# Computed elastic constant C12 and shear modulus of crystals of space group R3m that contain selenium

Below are the elastic constant C12 and shear modulus of 16 crystals of space group R3m that contain selenium. All values come from PBE+D3(BJ) calculations run in the unnamed plane-wave code.

```
crystal    C12 (GPa)  shear modulus (GPa)
ReSeS              5                27.46
BiPTe2Se          20                28.79
BiAsTe2Se         21                27.09
ScBiTe2Se         21                25.99
In4Se3S           21                15.18
GaInSe2           21                17.37
In4SeS3           24                16.04
GaSe              24                19.46
ZnSnSe2           24                14.62
GaInSeS           24                18.33
BiSbSe3           25                25.29
BiSbSeS2          26                25.22
BiSbSe2S          27                24.36
GaInSe3           31                17.61
AlSbTeSe2         37                17.91
MoSeS             49                42.77
```

The shear modulus and the elastic constant C12 show no clear relation in this table. The largest and smallest values of shear modulus are found for MoSeS (42.77 GPa) and ZnSnSe2 (14.62 GPa) respectively. Splitting the table, the 5 crystals that contain indium give a mean shear modulus of 16.91 GPa and the others a mean of 25.36 GPa.